Calculated defect formation energy and gap between filled and empty levels of selenium vacancies in crystals that contain selenium

We begin with a table of 10 selenium vacancies in crystals that contain selenium. It shows the defect formation energy and gap between filled and empty levels of each crystal, calculated in VASP with PBEsol.

```
crystal     crystal structure                                       defect  defect formation energy (eV)  gap between filled and empty levels (eV)
Pb4Se3S                P4/mmm   Se vacancy (site 1 of 2), cell of 31 atoms                         2.119                                      0.00
TeSe5                      C2   Se vacancy (site 2 of 3), cell of 35 atoms                         1.048                                      0.00
Ga5CuSe8                P-42m  Se vacancy (next to 3 Ga), cell of 27 atoms                         2.563                                      0.04
Ge3TeSeS                   Cm                 Se vacancy, cell of 23 atoms                         2.393                                      0.23
Cd3HgSe4                  R3m   Se vacancy (site 1 of 4), cell of 31 atoms                         2.761                                      0.46
Cd5TeSe2S2              I-4m2                 Se vacancy, cell of 29 atoms                         2.579                                      0.78
Cd2TeSe                   R3m                 Se vacancy, cell of 27 atoms                         2.843                                      0.91
Cd10Se9S                   Cm   Se vacancy (site 6 of 9), cell of 39 atoms                         2.618                                      0.94
Zn2Cd2Se3S                 Pm   Se vacancy (site 3 of 3), cell of 31 atoms                         3.213                                      1.34
Mg3Zn3SeS5               P3m1                 Se vacancy, cell of 47 atoms                         3.521                                      1.48
```

When we compare defect formation energy and gap between filled and empty levels, we find that the two tend to rise together: a higher defect formation energy mostly goes with a larger gap between filled and empty levels. Not every crystal fits this picture. For the Se vacancy in Ga5CuSe8 the defect formation energy is 2.563 eV, which is higher than the 2.393 eV of the Se vacancy in Ge3TeSeS, but for the Se vacancy in Ge3TeSeS the gap between filled and empty levels is 0.23 eV, and that of the Se vacancy in Ga5CuSe8, 0.04 eV, is smaller. Compare the Se vacancy in Ga5CuSe8 with the Se vacancy in Cd5TeSe2S2. With a defect formation energy of 2.563 eV and 2.579 eV respectively, they are very close in this respect, whereas the gap between filled and empty levels is 0.04 eV for the Se vacancy in Ga5CuSe8 and 0.78 eV for the Se vacancy in Cd5TeSe2S2. Averaged over the 5 crystals that contain cadmium, the gap between filled and empty levels comes to 0.89 eV, compared with 0.35 eV for the others. We treat only neutral defects, and we compute their energies for atoms exchanged with the pure elements.